VASP calculations with LDA give the density and volume per atom listed here for 13 crystals of space group P6_3/mmc. The mean atomic mass follows directly from the composition and was not calculated.

| crystal | density (g/cm³) | volume per atom (Å³) | mean atomic mass (u) |
|---|---|---|---|
| Mg | 1.9 | 21.5 | 24.3 |
| CaO | 3.0 | 15.6 | 28.0 |
| BaO | 5.3 | 24.0 | 76.7 |
| Cu | 9.7 | 10.8 | 63.5 |
| Mg2Zn | 3.4 | 18.4 | 38.0 |
| KBr | 2.4 | 40.5 | 59.5 |
| SrO | 4.5 | 19.3 | 51.8 |
| Be | 2.0 | 7.6 | 9.0 |
| Al | 2.8 | 15.9 | 27.0 |
| WS2 | 8.0 | 17.2 | 82.7 |
| Ga | 6.7 | 17.2 | 69.7 |
| AlP | 2.5 | 19.1 | 29.0 |
| AsTe | 5.6 | 30.1 | 101.3 |

Cu has the highest density in the table, 9.7 g/cm³, and Mg the lowest, 1.9 g/cm³. The mean atomic mass and the density tend to rise together: a higher mean atomic mass mostly comes with a higher density. An exception: KBr has a higher mean atomic mass than CaO (59.5 u against 28.0 u), while its density is lower (2.4 g/cm³ against 3.0 g/cm³). KBr has the heavier atoms, yet it is the less dense of the two. Its atoms take up more room, 40.5 Å³ per atom against 15.6 Å³ for CaO, and this accounts for the difference. Down one group the density rises steadily, as the series CaO 3.0 g/cm³, SrO 4.5 g/cm³, BaO 5.3 g/cm³ shows.